r2SCAN calculations performed in GPAW provide the densities of states near the Fermi level of the 11 crystals that contain vanadium collected here. The crystal structures used here had previously been relaxed with PBEsol. The mean atomic mass listed in the table is obtained from the formula and does not depend on the calculations.

\begin{tabular}{lrr}
\hline
crystal & DOS within 0.2 eV of the Fermi level (states/eV per atom) & mean atomic mass (u) \\
\hline
V3Au (Pm-3n) & 1.590 & 87 \\
Ta3V3GaGe (R3) & 1.394 & 105 \\
Zr2VW3 (Cmmm) & 0.999 & 131 \\
V2GePb (Pmmm) & 0.836 & 95 \\
Ta2VW3 (Cmmm) & 0.744 & 161 \\
TiNbV2Si4 (Pmmm) & 0.621 & 44 \\
VInAs (C2) & 0.539 & 80 \\
NbVC2 (P-6m2) & 0.479 & 42 \\
Ta2VC3 (Immm) & 0.408 & 75 \\
V3B4 (Immm) & 0.378 & 28 \\
ZrVWC2 (R3m) & 0.295 & 70 \\
\hline
\end{tabular}

Density of states near the Fermi level and mean atomic mass are positively correlated in this set: crystals whose density of states near the Fermi level is higher mostly have a higher mean atomic mass. The trend does not hold for V3Au and Ta2VW3. Although the density of states near the Fermi level of V3Au, 1.590 states/eV per atom, is higher than that of Ta2VW3, 0.744 states/eV per atom, the mean atomic mass of V3Au (87 u) is lower than that of Ta2VW3 (161 u). Likewise, TiNbV2Si4 combines a higher density of states near the Fermi level than Ta2VC3 (0.621 states/eV per atom versus 0.408 states/eV per atom) with a lower mean atomic mass (44 u versus 75 u).